Below are calculated maximum atomic spin moment and gap between filled and empty levels for 11 point defects in crystals that contain sulfur. The method throughout is LDA, and the code is GPAW 26.7.0.

| crystal | crystal structure | defect | max. spin moment of an atom (μB) | gap between filled and empty levels (eV) |
|---|---|---|---|---|
| Li3PSeS3 | Cm | Br-doped, cell of 64 atoms | 0.213 | 0.4 |
| K2PtS2 | Immm | Cu-doped, cell of 35 atoms | 0.316 | 0.2 |
| Ag3SbS3 | R3c | Ti-doped, cell of 28 atoms | 0.496 | 0.1 |
| S | P3_121 | As-doped, +1.5% biaxial strain in the (0001) plane, cell of 24 atoms | 0.210 | 0.1 |
| Ga2CS | R3m | Ga vacancy (3-fold site), cell of 27 atoms | 0.099 | 0.0 |
| ZnGa2Se2S2 | Cmm2 | Ga vacancy, cell of 27 atoms | 0.106 | 0.0 |
| ZrS2 | – | S vacancy, sheet, cell of 35 atoms | 0.004 | 0.0 |
| Mg3SeS2 | P3m1 | As-doped, cell of 24 atoms | 0.255 | 0.0 |
| SrLi2GeS4 | I-42m | 6.25% Cl, +0.8% biaxial strain in the (001) plane | 0.159 | 0.0 |
| Na2SO4 | Fddd | 25% V | 0.121 | 0.0 |
| Zn5CdTe3S3 | P3m1 | Zn vacancy (site 5 of 5), cell of 35 atoms | 0.002 | 0.0 |

On the whole, the maximum atomic spin moment goes up as the gap between filled and empty levels goes up. Expect some exceptions. Take Br-doped Li3PSeS3 (gap between filled and empty levels 0.4 eV, maximum atomic spin moment 0.213 μB) and Ti-doped Ag3SbS3 (gap between filled and empty levels 0.1 eV, maximum atomic spin moment 0.496 μB). The first has the larger gap between filled and empty levels, but its maximum atomic spin moment is smaller, which goes against the trend. A further exception comes from comparing As-doped S with As-doped Mg3SeS2. For gap between filled and empty levels, As-doped S reaches 0.1 eV and As-doped Mg3SeS2 reaches 0.0 eV, so the gap between filled and empty levels of As-doped S is larger. Even so, the maximum atomic spin moment of As-doped S (0.210 μB) is smaller than that of As-doped Mg3SeS2 (0.255 μB). The largest maximum atomic spin moment belongs to Ti-doped Ag3SbS3, with 0.496 μB, and the smallest maximum atomic spin moment to the Zn vacancy in Zn5CdTe3S3, with 0.002 μB.